This table gives 15 crystals that contain yttrium with their shear modulus, band gap, Debye temperature and density of states near the Fermi level, calculated in VASP 6.6.1 with PBEsol.

| crystal | shear modulus (GPa) | band gap (eV) | elastic Debye temperature (K) | DOS within 0.2 eV of the Fermi level (states/eV per atom) |
|---|---|---|---|---|
| YSc2N3 (I4/mmm) | 145.9 | 0.000 | 771 | 0.03 |
| LaYB4C4 (P4/m) | 121.8 | 0.000 | 741 | 0.19 |
| YRu2P2 (I4/mmm) | 108.7 | 0.000 | 501 | 0.37 |
| YO (rock salt) | 90.3 | 0.000 | 520 | 0.38 |
| YVAl6 (I4mm) | 75.4 | 0.000 | 576 | 0.43 |
| YAl3 (Cu3Au type) | 65.6 | 0.000 | 516 | 0.32 |
| Y3CdN (Pm-3m) | 62.9 | 0.000 | 381 | 0.82 |
| YCuAs2 (P4/nmm) | 57.9 | 0.000 | 364 | 0.25 |
| Y3AlP4 (Pm-3m) | 52.9 | 0.000 | 429 | 0.19 |
| LuYCuOs (F-43m) | 50.5 | 0.000 | 263 | 0.52 |
| Y3Zn2Au (P4/mmm) | 36.1 | 0.000 | 260 | 0.82 |
| Y3Mg2In (P-3m1) | 29.4 | 0.000 | 283 | 0.96 |
| YInAu2 (Heusler) | 26.6 | 0.000 | 182 | 0.41 |
| Y3Mg2Zn (P-3m1) | 25.3 | 0.000 | 277 | 1.17 |
| YCdPb (half-Heusler) | 7.0 | 0.000 | 104 | 0.64 |

YSc2N3 has the highest Debye temperature at 771 K. YCdPb has the lowest Debye temperature at 104 K. On the whole, shear modulus follows Debye temperature: the higher the Debye temperature, the higher the shear modulus, with exceptions.

One exception: the Debye temperature of YVAl6 is higher than that of YRu2P2, 576 K against 501 K, yet its shear modulus, 75.4 GPa, is lower than 108.7 GPa. Y3Mg2In and LuYCuOs give another counterexample. The Debye temperature of Y3Mg2In, 283 K, is higher than the 263 K of LuYCuOs, while the shear modulus of Y3Mg2In, 29.4 GPa, is lower than the 50.5 GPa of LuYCuOs.